Here we compare 9 crystals with the rock-salt structure. We calculate their Fermi velocity, density of states near the Fermi level and lattice parameter a with r2SCAN, using VASP.

| crystal | mean Fermi velocity (×10⁵ m/s) | DOS within 0.2 eV of the Fermi level (states/eV per atom) | a (Å) |
|---|---|---|---|
| WN | 8.2 | 0.647 | 4.3425 |
| HfN | 11.1 | 0.296 | 4.5114 |
| AuF | 2.4 | 0.826 | 4.9777 |
| PdSi | 10.0 | 0.507 | 5.0320 |
| NbGe | 5.1 | 0.700 | 5.2578 |
| ZrP | 8.3 | 0.442 | 5.2899 |
| GeAs | 15.6 | 0.303 | 5.3755 |
| NiBi | 8.9 | 0.628 | 5.4090 |
| LuSe | 9.1 | 0.452 | 5.5931 |

We find the highest Fermi velocity for GeAs, at 15.6 ×10⁵ m/s, and the lowest Fermi velocity for AuF, at 2.4 ×10⁵ m/s. Where the Fermi velocity is higher, the density of states near the Fermi level tends to be lower. Compare PdSi and ZrP. The Fermi velocity of PdSi is higher, 10.0 ×10⁵ m/s against 8.3 ×10⁵ m/s, but its density of states near the Fermi level is higher: 0.507 states/eV per atom against 0.442 states/eV per atom.